# Basal-plane thermal expansion coefficient at 300 K, Debye temperature and lattice parameter c across crystals of the WC type

Listed here are 9 crystals of the WC type together with their basal-plane thermal expansion coefficient at 300 K, Debye temperature and lattice parameter c, each obtained from a PET-OMAD-S calculation in UPET.

| crystal | basal-plane thermal expansion coefficient at 300 K (×10⁻⁶/K) | elastic Debye temperature (K) | c (Å) |
|---|---|---|---|
| CdPt | 11.39 | 230.39 | 4.51 |
| CuPt | 12.82 | 297.78 | 4.28 |
| LiPd | 15.68 | 337.78 | 4.14 |
| WP | 2.76 | 431.57 | 3.20 |
| WN | 10.31 | 419.26 | 2.88 |
| TaN | 5.96 | 543.37 | 2.87 |
| NbN | 6.37 | 710.79 | 2.86 |
| MoC | 4.32 | 746.87 | 2.81 |
| VN | 4.57 | 1019.86 | 2.62 |

There is a broad tendency for the Debye temperature to move opposite to the lattice parameter c, so that a larger lattice parameter c mostly comes with a lower Debye temperature. Not every pair follows it, however. For WP the lattice parameter c is 3.20 Å and for WN it is 2.88 Å, so WP has the larger lattice parameter c, but its Debye temperature of 431.57 K is higher than the 419.26 K found for WN. Going down the group, the Debye temperature falls without interruption, as the series VN 1019.86 K, NbN 710.79 K, TaN 543.37 K shows. At 1019.86 K, the Debye temperature of VN is the highest listed, whereas that of CdPt, at 230.39 K, is the lowest.